The band gaps in this table belong to 14 crystals that contain indium and result from calculations with vdW-DF-cx in Quantum ESPRESSO. The structures come from an earlier relaxation with r2SCAN, not with the method used here. The mean atomic mass is not a result of the calculations. It follows directly from the formula.

```
crystal       structure  band gap (eV)  mean atomic mass (u)
Sc3InO6              Pm           2.78                  34.6
Sc4AlGaIn2N8       Fmm2           1.44                  38.6
InAlN2               Cm           1.21                  42.5
Sc2AlInN4          Pmm2           1.20                  36.0
Y2GaIn3N6            Cm           0.79                  56.3
AlIn2As2P            Cm           0.54                  72.9
Y2AlIn3N6            Cm           0.47                  52.8
InAgO2             R-3m           0.29                  63.7
GaIn2As3           P3m1           0.00                  87.4
Al2In         CdI2 type           0.00                  56.3
In2AsP               Pm           0.00                  83.9
InBN2                Cm           0.00                  38.4
AlIn2SbAs2           Cm           0.00                  88.0
AlIn2BiAs2           Cm           0.00                 102.6
```

The mean atomic mass and the band gap mostly move in opposite directions: where the mean atomic mass is higher, the band gap is usually smaller. The tendency breaks for AlIn2As2P and InBN2. With 72.9 u against 38.4 u, the mean atomic mass of AlIn2As2P is higher, yet its band gap (0.54 eV) is larger than that of InBN2 (0.00 eV). Compare Sc4AlGaIn2N8 with InBN2. Their mean atomic masses almost match, at 38.6 u and 38.4 u, while their band gaps differ clearly, at 1.44 eV and 0.00 eV.